Calculations with r2SCAN in GPAW supplied the shear modulus and volume per atom shown below for 17 crystals of space group P-43m.

```json
[
  {"crystal": "Zn4SeS3", "shear modulus (GPa)": 35, "volume per atom (Å³)": 20.161},
  {"crystal": "Si5Ge3", "shear modulus (GPa)": 64, "volume per atom (Å³)": 21.140},
  {"crystal": "In4SbP3", "shear modulus (GPa)": 31, "volume per atom (Å³)": 27.798},
  {"crystal": "Al4SbP3", "shear modulus (GPa)": 45, "volume per atom (Å³)": 22.561},
  {"crystal": "Si3Bi4", "shear modulus (GPa)": 20, "volume per atom (Å³)": 31.311},
  {"crystal": "Hg4TeSe3", "shear modulus (GPa)": 13, "volume per atom (Å³)": 31.228},
  {"crystal": "Al3GaSb4", "shear modulus (GPa)": 33, "volume per atom (Å³)": 29.255},
  {"crystal": "Li3SbTe4", "shear modulus (GPa)": 3, "volume per atom (Å³)": 39.391},
  {"crystal": "ZnCd3S4", "shear modulus (GPa)": 21, "volume per atom (Å³)": 23.701},
  {"crystal": "Li3SbS4", "shear modulus (GPa)": 6, "volume per atom (Å³)": 29.024},
  {"crystal": "Si7Sn", "shear modulus (GPa)": 60, "volume per atom (Å³)": 21.781},
  {"crystal": "SiGe7", "shear modulus (GPa)": 57, "volume per atom (Å³)": 22.528},
  {"crystal": "SnC7", "shear modulus (GPa)": 206, "volume per atom (Å³)": 8.070},
  {"crystal": "Zn4TeSe3", "shear modulus (GPa)": 29, "volume per atom (Å³)": 23.978},
  {"crystal": "AlGa3Sb4", "shear modulus (GPa)": 34, "volume per atom (Å³)": 28.906},
  {"crystal": "Hg4SeS3", "shear modulus (GPa)": 13, "volume per atom (Å³)": 27.138},
  {"crystal": "AlIn3P4", "shear modulus (GPa)": 38, "volume per atom (Å³)": 24.250}
]
```

The volume per atom is largest for Li3SbTe4 and smallest for SnC7, the two values being 39.391 Å³ and 8.070 Å³. As a rule, though not without exceptions, the crystals whose volume per atom is larger have the lower shear modulus. The tendency does not hold for Al3GaSb4 and Hg4SeS3. With a volume per atom of 29.255 Å³, Al3GaSb4 exceeds Hg4SeS3 (27.138 Å³), while its shear modulus of 33 GPa is higher than the 13 GPa of Hg4SeS3. A mean volume per atom of 31.532 Å³ is found for the 3 crystals that contain tellurium, and one of 24.116 Å³ for the remainder.